For 13 crystals of space group Pmn2_1 that contain selenium, the volume per atom and band gap given here come from PBEsol calculations run in VASP. Mean atomic masses are taken from the formulas, not from the calculations.

```
crystal	volume per atom (Å³)	band gap (eV)	mean atomic mass (u)
Ba2CdHgSe4	29.70	0.952	113
InAgSe2	27.55	0.000	95
Hg2SeS	27.22	0.000	128
MgCdSe2	27.16	1.329	74
CdPbSe2	26.31	0.568	119
ZnCdSe2	25.15	0.735	84
GaAgSe2	24.63	0.000	84
AlAgSe2	24.26	0.000	73
Al2SeS	24.24	1.671	41
MgCuSe2	22.86	0.000	61
TiNbSe4	20.98	0.000	76
FeSeS	14.45	0.517	56
CdSeO4	13.61	2.043	43
```

The volume per atom ranges from 13.61 Å³ for CdSeO4 to 29.70 Å³ for Ba2CdHgSe4. The mean atomic mass tends to follow the volume per atom: a larger volume per atom usually comes with a higher mean atomic mass. MgCdSe2 and GaAgSe2 go against this tendency: MgCdSe2 has the larger volume per atom (27.16 Å³ against 24.63 Å³), yet its mean atomic mass is lower (74 u against 84 u). The volume per atom increases steadily through AlAgSe2 24.26 Å³, GaAgSe2 24.63 Å³, InAgSe2 27.55 Å³, where a single element descends its group. GaAgSe2 and Al2SeS nearly match in volume per atom, at 24.63 Å³ and 24.24 Å³, while their mean atomic masses of 84 u and 41 u are well apart. Band gaps calculated with PBEsol are usually smaller than measured ones.